### Point defects in crystals that contain aluminium, calculated maximum gap near the Fermi level, distance to the site's neighbours and change in volume per atom

The table lists the maximum gap near the Fermi level, distance to the site's neighbours and change in volume per atom of 12 point defects in crystals that contain aluminium, calculated with LDA in SIESTA.

```json
[
  {"crystal": "ScAlGa2O6", "crystal structure": "R3", "defect": "8.33% N", "max. gap near the Fermi level (eV)": 3.139, "mean distance to neighbours (Å)": 2.013, "change in volume (%)": 1.3},
  {"crystal": "GaAlN2", "crystal structure": "P-4m2", "defect": "12.5% Ge", "max. gap near the Fermi level (eV)": 3.047, "mean distance to neighbours (Å)": 1.894, "change in volume (%)": 0.4},
  {"crystal": "Al3InO6", "crystal structure": "R3", "defect": "8.33% N", "max. gap near the Fermi level (eV)": 2.382, "mean distance to neighbours (Å)": 2.000, "change in volume (%)": 1.2},
  {"crystal": "Al2InN3", "crystal structure": "Cmc2_1", "defect": "8.33% O", "max. gap near the Fermi level (eV)": 1.640, "mean distance to neighbours (Å)": 1.991, "change in volume (%)": 1.3},
  {"crystal": "Ba2AlSbO6", "crystal structure": "Fm-3m", "defect": "Cd-doped, cell of 40 atoms", "max. gap near the Fermi level (eV)": 1.345, "mean distance to neighbours (Å)": 2.114, "change in volume (%)": 4.4},
  {"crystal": "Al3InAs4", "crystal structure": "P-43m", "defect": "Si-doped, cell of 32 atoms", "max. gap near the Fermi level (eV)": 1.332, "mean distance to neighbours (Å)": 2.448, "change in volume (%)": 0.1},
  {"crystal": "AlIn3P4", "crystal structure": "R3m", "defect": "Zn-doped, cell of 32 atoms", "max. gap near the Fermi level (eV)": 1.142, "mean distance to neighbours (Å)": 2.391, "change in volume (%)": -0.5},
  {"crystal": "AlIn5P6", "crystal structure": "Pm", "defect": "Cd-doped, cell of 24 atoms", "max. gap near the Fermi level (eV)": 0.941, "mean distance to neighbours (Å)": 2.501, "change in volume (%)": -0.5},
  {"crystal": "AlGa2In2N5", "crystal structure": "Imm2", "defect": "20% C", "max. gap near the Fermi level (eV)": 0.743, "mean distance to neighbours (Å)": 2.065, "change in volume (%)": 2.6},
  {"crystal": "InAlSb2", "crystal structure": "P3m1", "defect": "11.1% Zn", "max. gap near the Fermi level (eV)": 0.529, "mean distance to neighbours (Å)": 2.609, "change in volume (%)": -1.4},
  {"crystal": "GaAlSb2", "crystal structure": "R3m", "defect": "25% Zn", "max. gap near the Fermi level (eV)": 0.320, "mean distance to neighbours (Å)": 2.601, "change in volume (%)": -0.6},
  {"crystal": "Sc3Al2N5", "crystal structure": "Immm", "defect": "10% C", "max. gap near the Fermi level (eV)": 0.246, "mean distance to neighbours (Å)": 2.132, "change in volume (%)": 1.3}
]
```

- In most cases, the crystal with the larger distance to the site's neighbours has the smaller maximum gap near the Fermi level.
- Counterexample: Si-doped Al3InAs4 and AlGa2In2N5 with 20% C. Distance to the site's neighbours: 2.448 Å and 2.065 Å. Maximum gap near the Fermi level: 1.332 eV and 0.743 eV. So Si-doped Al3InAs4 has the larger distance to the site's neighbours and yet the larger maximum gap near the Fermi level.
- ScAlGa2O6 with 8.33% N and Al2InN3 with 8.33% O have nearly the same distance to the site's neighbours (2.013 Å and 1.991 Å) but clearly different maximum gaps near the Fermi level: 3.139 eV and 1.640 eV.